**Crystals that contain nitrogen, with calculated Young's modulus, elastic constant C44 and volume per atom**

Values of Young's modulus, elastic constant C44 and volume per atom for 9 crystals that contain nitrogen. They were calculated in SevenNet 0.13.0 with SevenNet-0. The column for mean atomic mass is not computed. It is taken from the chemical formula.

| crystal | structure | Young's modulus (GPa) | C44 (GPa) | volume per atom (Å³) | mean atomic mass (u) |
|---|---|---|---|---|---|
| TaNbN2 | P-6m2 | 394.99 | 142.91 | 11.0 | 75.47 |
| HfTi4N4 | I4/m | 296.63 | 95.25 | 11.1 | 47.33 |
| TiNbMoN3 | P3m1 | 137.83 | 89.53 | 10.3 | 46.46 |
| Zr3HfN4 | Pm-3m | 268.64 | 75.73 | 12.2 | 63.52 |
| ZrTiN2 | P4/mmm | 302.07 | 75.58 | 11.1 | 41.78 |
| Zr2HfN3 | I4/mmm | 265.17 | 75.15 | 12.1 | 67.16 |
| Hf2Nb2CrN5 | R3m | 135.00 | 52.36 | 10.9 | 66.48 |
| Nb4N | Pm-3m | 89.97 | 25.80 | 16.3 | 77.13 |
| In3SbAsN | P3m1 | 28.17 | 9.00 | 26.4 | 92.52 |

The Young's modulus follows the elastic constant C44 in most cases. A higher elastic constant C44 tends to mean a higher Young's modulus. Compare TiNbMoN3 with ZrTiN2. TiNbMoN3 has the higher elastic constant C44 (89.53 GPa against 75.58 GPa), but its Young's modulus is lower (137.83 GPa against 302.07 GPa). The Young's modulus of TaNbN2 is 394.99 GPa, the highest here. The Young's modulus of In3SbAsN is 28.17 GPa, the lowest here.